Using GLLB-SC in GPAW, we obtained the band gap and effective hole mass of 6 crystals of space group P-6m2. The table shows them. The crystal structures were relaxed with PBE beforehand. The mean atomic mass is not a calculated result. It follows from the formula.

| crystal | band gap (eV) | hole mass (mₑ) | mean atomic mass (u) |
|---|---|---|---|
| Tl3I2Br | 3.57 | 0.437 | 157.81 |
| Tl3BrCl2 | 4.06 | 0.534 | 127.32 |
| Tl3BrF2 | 3.86 | 0.529 | 121.84 |
| KPbCO3F | 5.98 | 0.800 | 46.47 |
| Na2SrSnO4 | 1.77 | 2.908 | 39.54 |
| GaAlN2 | 2.85 | 0.604 | 31.18 |

Crystals with a higher mean atomic mass tend to have a smaller effective hole mass. Tl3BrCl2 and Tl3BrF2 go against this trend. The mean atomic mass of Tl3BrCl2 is higher (127.32 u against 121.84 u). Yet its effective hole mass is larger: 0.534 mₑ against 0.529 mₑ. On average, the effective hole mass is 0.500 mₑ for the 3 crystals that contain bromine. For the rest, it is 1.437 mₑ. For effective hole mass, Na2SrSnO4 stands at the top with 2.908 mₑ. Tl3I2Br stands at the bottom with 0.437 mₑ.